# Calculated mean nearest-neighbour distance and density for crystals of three elements

PET-MAD-S 1.6+D3(BJ) calculations in UPET 0.3.1 gave the mean nearest-neighbour distance and density listed here for 11 crystals of three elements. Mean atomic masses come from the formulas, not from the calculations.

| crystal | mean atomic mass (u) | mean nearest-neighbour distance (Å) | density (g/cm³) |
|---|---|---|---|
| LiAgCl2 (Pmn2_1) | 46.43 | 2.39 | 3.38 |
| LiBeAs (P4/nmm) | 30.29 | 2.40 | 3.62 |
| Zn2TeS (P-4m2) | 72.60 | 2.43 | 5.15 |
| Mo2SeS3 (P3m1) | 61.18 | 2.43 | 5.50 |
| Cd2TeSe (R3m) | 107.85 | 2.69 | 5.70 |
| Cd2TeSe (Pmn2_1) | 107.85 | 2.69 | 5.71 |
| Ba3BiN (Pm-3m) | 127.00 | 2.97 | 6.42 |
| Ga3InO6 (R3) | 42.00 | 1.95 | 6.79 |
| HfPt2S6 (C2/m) | 84.56 | 2.41 | 7.11 |
| Bi2SeO5 (Aem2) | 72.12 | 1.93 | 7.57 |
| Hf3SnO8 (Cmmm) | 65.18 | 2.07 | 8.76 |

Of all entries, Ba3BiN has the largest mean nearest-neighbour distance (2.97 Å) and Bi2SeO5 the smallest mean nearest-neighbour distance (1.93 Å). Mean nearest-neighbour distance and mean atomic mass mostly rise together: a larger mean nearest-neighbour distance usually means a higher mean atomic mass. LiBeAs goes against this: its mean nearest-neighbour distance is larger than that of Bi2SeO5 (2.40 Å against 1.93 Å), yet its mean atomic mass is lower (30.29 u against 72.12 u). Similar mean nearest-neighbour distance does not mean similar mean atomic mass: LiBeAs and HfPt2S6 have 2.40 Å and 2.41 Å, but 30.29 u and 84.56 u.